Effective electron mass and mean nearest-neighbour distance for a set of crystals that contain hafnium

This table summarises the effective electron mass and mean nearest-neighbour distance of 16 crystals that contain hafnium. The values are not measured but were calculated with r2SCAN in VASP. Of the quantities listed, only the mean atomic mass is independent of the calculations, since it is fixed by the formula.

| crystal | structure | electron mass (mₑ) | mean nearest-neighbour distance (Å) | mean atomic mass (u) |
|---|---|---|---|---|
| ZrHfSe4 | P2_1/m | 0.4 | 2.70 | 98 |
| Zr3HfSe7S | C2 | 0.2 | 2.61 | 86 |
| Ba4Zr3HfS12 | P-1 | 0.3 | 2.66 | 69 |
| Hf3SnO8 | Cmmm | 0.7 | 2.18 | 65 |
| BaSrHfSnO6 | Pmmm | 0.4 | 2.22 | 62 |
| Hf3TiO8 | Cmmm | 1.5 | 2.13 | 59 |
| Zr3HfS8 | P-43m | 0.5 | 2.53 | 59 |
| Hf2GeO6 | Immm | 0.6 | 2.10 | 58 |
| ZrHf2SnO8 | I-42m | 0.9 | 2.03 | 58 |
| Sr2HfSnO6 | P4/mmm | 0.3 | 2.21 | 57 |
| ZrHfO4 | P2_12_12 | 1.5 | 2.04 | 56 |
| ZrHfGe2O6 | Pmm2 | 0.5 | 2.04 | 51 |
| HfMoO5 | Pm | 1.0 | 1.88 | 51 |
| Sr2HfTiO6 | P4/mmm | 0.7 | 2.14 | 50 |
| Zr3HfO8 | P-43m | 1.4 | 2.09 | 48 |
| HfTiGe2O6 | Fm-3m | 0.3 | 2.11 | 47 |

As a rule, though with some exceptions, the crystals with a larger mean nearest-neighbour distance are those with a smaller effective electron mass. One departure concerns Hf3TiO8 and ZrHfGe2O6. With a mean nearest-neighbour distance of 2.13 Å, Hf3TiO8 exceeds ZrHfGe2O6 (2.04 Å), while its effective electron mass, at 1.5 mₑ, is larger than that of ZrHfGe2O6, at 0.5 mₑ.